## Films that contain magnesium: band gap, electron affinity and ionisation energy

In this table, 10 films that contain magnesium appear with their band gap, electron affinity and ionisation energy. None of the numbers were measured. All were calculated with HSE06 in VASP. These calculations start from structures that had already been relaxed with PBE.

```
crystal	crystal structure	film	band gap (eV)	electron affinity (eV)	ionisation energy (eV)
BaCaMg4N4(110)	–	11 Å, Ca at the surface	0.59	3.248	3.842
Mg2ZnO3(001)	Immm	4.5 Å	1.73	3.143	4.876
Mg2Sn2BiAs3(11-20)	–	9 Å, Bi at the surface	0.80	4.279	5.084
MgZnO2(110)	P4/mmm	6.4 Å	2.69	2.886	5.576
Mg2Sn2As3P(11-20)	–	9 Å, P at the surface	1.16	4.421	5.585
MgPbO2(100)	P4/nmm	9.6 Å	2.30	3.353	5.658
MgCdTe2(11-20)	R3m	4.6 Å	3.13	3.071	6.204
MgO(001)	rock salt	4.3 Å	4.68	1.683	6.367
MgTe(110)	zinc blende	20.7 Å	3.19	3.193	6.386
Mg2ZnCdO4(11-20)	R3m	7.8 Å	2.63	4.202	6.836
```

At the top end of the band gap range stands MgO(001) with 4.68 eV. The bottom end is BaCaMg4N4(110) with 0.59 eV. On the whole, ionisation energy follows band gap: where the band gap is larger, the ionisation energy tends to be higher. Against this tendency, MgZnO2(110) has a larger band gap than MgPbO2(100) (2.69 eV against 2.30 eV) but a lower ionisation energy (5.576 eV against 5.658 eV).